The table below lists the longitudinal speed of sound, shear modulus and minimum direct gap of 7 crystals that contain beryllium, as calculated with r2SCAN in GPAW.

<table>
<tr><th>crystal</th><th>longitudinal speed of sound (km/s)</th><th>shear modulus (GPa)</th><th>minimum direct gap (eV)</th></tr>
<tr><td>BeSe (rock salt)</td><td>6.112</td><td>69.82</td><td>3.58</td></tr>
<tr><td>BeSe (wurtzite)</td><td>6.058</td><td>55.69</td><td>4.58</td></tr>
<tr><td>BeTe (zinc blende)</td><td>4.834</td><td>42.71</td><td>4.04</td></tr>
<tr><td>NaBeAs (P6_3/mmc)</td><td>5.580</td><td>37.43</td><td>1.97</td></tr>
<tr><td>BeSiAs2 (I-42d)</td><td>6.440</td><td>63.45</td><td>1.35</td></tr>
<tr><td>BeGeAs2 (I-42d)</td><td>5.666</td><td>58.15</td><td>1.39</td></tr>
<tr><td>BeSe (zinc blende)</td><td>6.084</td><td>56.56</td><td>5.00</td></tr>
</table>

The longitudinal speed of sound is highest for BeSiAs2, with 6.440 km/s, and lowest for BeTe, with 4.834 km/s. As a rule, those crystals whose longitudinal speed of sound is higher also have a shear modulus that is higher. Not every crystal fits. BeSe (wurtzite) has a higher longitudinal speed of sound than BeGeAs2 (6.058 km/s against 5.666 km/s), but a lower shear modulus (55.69 GPa against 58.15 GPa). For BeSe (rock salt) the longitudinal speed of sound is 6.112 km/s and for BeSe (wurtzite) it is 6.058 km/s, nearly the same value, but the shear modulus is 69.82 GPa for the former and 55.69 GPa for the latter.